## Crystals of space group Cm: band gaps

The following band gaps of 6 crystals of space group Cm come from calculations I ran in ABINIT 10.8.3 with AM05. Before these calculations, I relaxed all structures with PBE. The mean atomic mass is not a calculated result but follows directly from the formula.

```json
[
  {"crystal": "AlGa3Sb2As2", "mean atomic mass (u)": 79, "band gap (eV)": 0.000},
  {"crystal": "TaNb5C5", "mean atomic mass (u)": 64, "band gap (eV)": 0.000},
  {"crystal": "HfNb5C5", "mean atomic mass (u)": 64, "band gap (eV)": 0.000},
  {"crystal": "AlGa3As2P2", "mean atomic mass (u)": 56, "band gap (eV)": 1.020},
  {"crystal": "Ga3AlN4", "mean atomic mass (u)": 37, "band gap (eV)": 2.245},
  {"crystal": "Ti4SN4O", "mean atomic mass (u)": 30, "band gap (eV)": 1.763}
]
```

On the whole, the band gap falls as the mean atomic mass rises, though not for every pair. Ga3AlN4 goes against this. Its mean atomic mass is higher than that of Ti4SN4O (37 u against 30 u), yet its band gap is larger (2.245 eV against 1.763 eV).

AM05 usually gives band gaps that are smaller than those measured. Whether all of these crystals can be made is not something these calculations show. Some of them exist only on paper.